We calculated the defect formation energy, maximum shift of a host atom and outward shift of the neighbours of 10 arsenic vacancies. The method was PET-OMat-S, and the runs were done in UPET.

| crystal | crystal structure | defect | defect formation energy (eV) | max. shift of a host atom (Å) | mean outward shift of neighbours (Å) |
|---|---|---|---|---|---|
| SnAs | rock salt | As vacancy, cell of 31 atoms | 0.75 | 0.1 | 0.090 |
| NiAs | NiAs type | As vacancy, cell of 31 atoms | 0.89 | 0.1 | 0.145 |
| Mg3As2 | P4_2/nmc | As vacancy (site 1 of 3), cell of 39 atoms | 1.65 | 0.1 | −0.081 |
| Ga2In2SbAs3 | Cm | As vacancy (site 3 of 3), cell of 31 atoms | 1.98 | 1.1 | −0.155 |
| In6As5P | Cm | As vacancy (site 2 of 5), cell of 23 atoms | 2.14 | 0.6 | −0.098 |
| CaMgAsBr | Pmm2 | As vacancy, cell of 31 atoms | 2.76 | 0.3 | −0.264 |
| Al3Ga3SbAs5 | P3m1 | As vacancy (site 1 of 5), cell of 35 atoms | 2.86 | 1.1 | −0.435 |
| Al2Ga4SbAs5 | P3m1 | As vacancy (site 1 of 5), cell of 35 atoms | 2.97 | 0.2 | −0.203 |
| Al5GaAs6 | Cm | As vacancy (site 4 of 6), cell of 35 atoms | 3.38 | 0.2 | −0.168 |
| AlAs | wurtzite | As vacancy, cell of 47 atoms | 3.72 | 0.2 | −0.179 |

The outward shift of the neighbours and the defect formation energy tend to go opposite ways. A larger outward shift of the neighbours usually comes with a lower defect formation energy. There can be exceptions. The As vacancy in Al5GaAs6 and the As vacancy in CaMgAsBr break the pattern. The outward shift of the neighbours of the As vacancy in Al5GaAs6 is larger: −0.168 Å against −0.264 Å. But its defect formation energy is higher: 3.38 eV against 2.76 eV. The As vacancy in AlAs has the highest defect formation energy here, 3.72 eV. The As vacancy in SnAs has the lowest, 0.75 eV. Look at the 4 crystals that contain aluminium. On average their defect formation energy is 3.23 eV. For the rest it is 1.70 eV. All defects are taken as neutral. The energies refer to atoms exchanged with the pure elements.